## Calculated work function and mean nearest-neighbour distance for films that contain tantalum

The table below lists the work function and mean nearest-neighbour distance of 18 films that contain tantalum, all calculated with PBE in VASP 6.6.1.

| crystal | crystal structure | film | work function (eV) | mean nearest-neighbour distance (Å) |
|---|---|---|---|---|
| TaNbRu2(110) | P4/mmm | 8.7 Å | 4.633 | 2.6534 |
| ZrTa4C5(010) | Immm | 9.0 Å | 3.447 | 2.1663 |
| Ta2VC3(10-10) | P-3m1 | 5.4 Å | 4.213 | 2.0034 |
| TaNi3(100) | Pmmn | 10.6 Å | 4.814 | 2.5163 |
| TaN(11-20) | WC type | 7.4 Å | 4.422 | 2.1520 |
| TaV(100) | Cmmm | 9.7 Å | 3.732 | 2.6255 |
| TiTaNb2Tc4(110) | – | 9 Å, Ti at the surface | 4.440 | 2.6517 |
| TiTaRu2(110) | Heusler | 4.4 Å | 4.299 | 2.5611 |
| TaNb2Mo2(100) | – | 13 Å, Ta at the surface | 3.802 | 2.7044 |
| TaWO4(010) | Cmmm | 10.7 Å | 4.603 | 1.9850 |
| TaNi2(110) | – | 11 Å, Ni at the surface | 4.712 | 2.5342 |
| TiTaSi2(100) | Cmmm | 3.6 Å | 3.625 | 2.5490 |
| TaMo(010) | – | 9 Å, Ta at the surface | 4.654 | 2.7393 |
| TaAlRu2(110) | P4/mmm | 8.8 Å | 4.660 | 2.6131 |
| Ta2Se(100) | P4/nmm | 8.4 Å | 4.074 | 2.6823 |
| Ta5Mo2N7(11-20) | – | 10 Å, Mo at the surface | 4.444 | 2.1631 |
| TaW(100) | – | 8 Å, Ta at the surface | 3.970 | 2.6924 |
| TaNbSe3(010) | P2_1/m | 3.4 Å | 4.614 | 2.5255 |

Comparing the work function with the mean nearest-neighbour distance gave no clear pattern for the crystals in the table. Of the crystals in the table, TaNi3(100) had the largest work function, at 4.814 eV, and ZrTa4C5(010) the smallest work function, at 3.447 eV. For TaN(11-20) and TiTaNb2Tc4(110), the work function was almost the same (4.422 eV and 4.440 eV), while the mean nearest-neighbour distance was clearly different (2.1520 Å and 2.6517 Å).